**Minimum direct gaps for crystals of space group Imm2**

Using PBE+D3(BJ) as implemented in SIESTA 5.4.2, the minimum direct gaps were calculated for 6 crystals of space group Imm2. The results are shown below. These calculations start from structures that had already been relaxed with PBEsol. Unlike the other columns, the mean atomic mass comes straight from the formula and not from the calculations.

| crystal | minimum direct gap (eV) | mean atomic mass (u) |
|---|---|---|
| MgZn2Te2Se | 1.478 | 81.5 |
| AlGa2As3 | 1.026 | 65.2 |
| AlIn2P3 | 1.581 | 58.3 |
| Mg3TeSeS | 2.209 | 51.9 |
| Al5As2P3 | 1.488 | 37.8 |
| Mg2Zn3O5 | 1.626 | 32.5 |

Crystals with a larger minimum direct gap mostly have a lower mean atomic mass. A case that runs against it is MgZn2Te2Se, whose minimum direct gap of 1.478 eV exceeds the 1.026 eV of AlGa2As3, while its mean atomic mass of 81.5 u is higher than the value for AlGa2As3, 65.2 u. The minimum direct gap ranges from 1.026 eV for AlGa2As3 up to 2.209 eV for Mg3TeSeS.